**Single layers and their electron affinity and ionisation energy**

The table lists the electron affinity and ionisation energy of 14 single layers. All values were calculated with PBEsol in GPAW 26.7.0. The crystal structures had been relaxed with PBE before these calculations.

| crystal | electron affinity (eV) | ionisation energy (eV) |
|---|---|---|
| LiAlCl4 | 3.1 | 7.6 |
| FeCl3 | 6.8 | 7.2 |
| CdHgBr4 | 4.9 | 7.1 |
| MgCdHg2Br8 | 4.9 | 7.1 |
| WMoS4 | 4.2 | 5.9 |
| YGeSbSe4 | 4.6 | 5.8 |
| BiSb3Se6 | 5.1 | 5.6 |
| ZrTiSe2S2 | 5.6 | 5.6 |
| InBiSe3 | 5.0 | 5.6 |
| WMoSe4 | 3.8 | 5.3 |
| BaCaBi2S4F2 | 4.4 | 5.2 |
| Hf4TeSe4S3 | 5.1 | 5.2 |
| GeS | 3.5 | 5.2 |
| WMoTe4 | 3.7 | 4.8 |

Of all crystals here, LiAlCl4 has the highest ionisation energy, with 7.6 eV. At the other end is WMoTe4, with 4.8 eV. Knowing the electron affinity of a crystal here says little about its ionisation energy. Among these crystals, 5 contain sulfur. Their mean ionisation energy is 5.4 eV. For the rest it is 6.2 eV.